Calculations with PBEsol, carried out in Quantum ESPRESSO, give the work function, surface energy and density of states near the Fermi level of the 14 films with (001) faces listed below.

<table>
<tr><th>crystal</th><th>crystal structure</th><th>film</th><th>work function (eV)</th><th>surface energy (J/m²)</th><th>DOS within 0.2 eV of the Fermi level (states/eV per atom)</th></tr>
<tr><td>WMo2(001)</td><td>Fmmm</td><td>13.3 Å</td><td>4.66</td><td>3.165</td><td>0.8</td></tr>
<tr><td>Ti2N(001)</td><td>rutile</td><td>7.5 Å</td><td>3.21</td><td>3.027</td><td>0.9</td></tr>
<tr><td>Co(001)</td><td>fcc</td><td>6.9 Å</td><td>4.76</td><td>2.986</td><td>1.2</td></tr>
<tr><td>Fe(001)</td><td>bcc</td><td>7.0 Å</td><td>4.02</td><td>2.941</td><td>1.1</td></tr>
<tr><td>Nb2W(001)</td><td>Fmmm</td><td>20.6 Å</td><td>4.57</td><td>2.374</td><td>0.9</td></tr>
<tr><td>TiMo2Si6(001)</td><td>C222</td><td>6.5 Å</td><td>4.33</td><td>2.358</td><td>0.6</td></tr>
<tr><td>Ti2WGe6(001)</td><td>C222</td><td>13.4 Å</td><td>4.02</td><td>1.690</td><td>0.6</td></tr>
<tr><td>Al4Ni3(001)</td><td>C2/m</td><td>9.0 Å</td><td>4.53</td><td>1.633</td><td>0.6</td></tr>
<tr><td>HfTiSi(001)</td><td>Cmcm</td><td>4.3 Å</td><td>3.85</td><td>1.550</td><td>0.8</td></tr>
<tr><td>HfSn(001)</td><td>P2_13</td><td>8.4 Å</td><td>3.96</td><td>1.333</td><td>0.8</td></tr>
<tr><td>Rh3Te4(001)</td><td>C2/m</td><td>17.8 Å</td><td>4.78</td><td>1.192</td><td>0.7</td></tr>
<tr><td>Ga2Cu(001)</td><td>P4/mmm</td><td>17.3 Å</td><td>4.75</td><td>1.077</td><td>0.4</td></tr>
<tr><td>Sr2CuO4(001)</td><td>I4/mmm</td><td>6.1 Å</td><td>3.81</td><td>0.581</td><td>0.6</td></tr>
<tr><td>In2AuSb2(001)</td><td>P2/c</td><td>11.4 Å</td><td>4.31</td><td>0.480</td><td>0.3</td></tr>
</table>

Where the surface energy is higher, the density of states near the Fermi level is mostly higher too. Compared with HfSn(001), TiMo2Si6(001) has the higher surface energy (2.358 J/m² against 1.333 J/m²). Even so, its density of states near the Fermi level is lower: 0.6 states/eV per atom against 0.8 states/eV per atom.